## Crystals that contain germanium: calculated net spin moment per atom and density of states near the Fermi level

The following table reports calculated net spin moment per atom and density of states near the Fermi level for 10 crystals that contain germanium, obtained with LDA in SIESTA 5.4.2. The crystal structures used in these calculations had been relaxed beforehand with PBE.

| crystal | structure | net moment per atom (μB) | DOS within 0.2 eV of the Fermi level (states/eV per atom) |
|---|---|---|---|
| MnCo2RuGe2 | P-3m1 | 0.838 | 0.52 |
| Sr2OsGeO6 | Fm-3m | 0.000 | 0.61 |
| HfFeGe | P-62m | 0.254 | 0.75 |
| Ti3Co3SiGe2 | P-6 | 0.000 | 0.82 |
| FeGe | P6/mmm | 0.649 | 0.84 |
| Co2PdPtGe2 | P-6m2 | 0.340 | 1.04 |
| ScFeGe | P-62m | 0.566 | 1.09 |
| Mn6SiGe | P4/mmm | 1.247 | 1.17 |
| MgCo4Ge | P-6m2 | 0.559 | 1.69 |
| Ru6SiGe | P4/mmm | 0.001 | 1.74 |

ScFeGe and MgCo4Ge have nearly the same net spin moment per atom (0.566 μB and 0.559 μB) but clearly different values of the density of states near the Fermi level (1.09 states/eV per atom and 1.69 states/eV per atom). The density of states near the Fermi level does not follow the net spin moment per atom in any clear way across the table. Calculations of this kind do not show whether all of these crystals can be made, and some of them exist only on paper.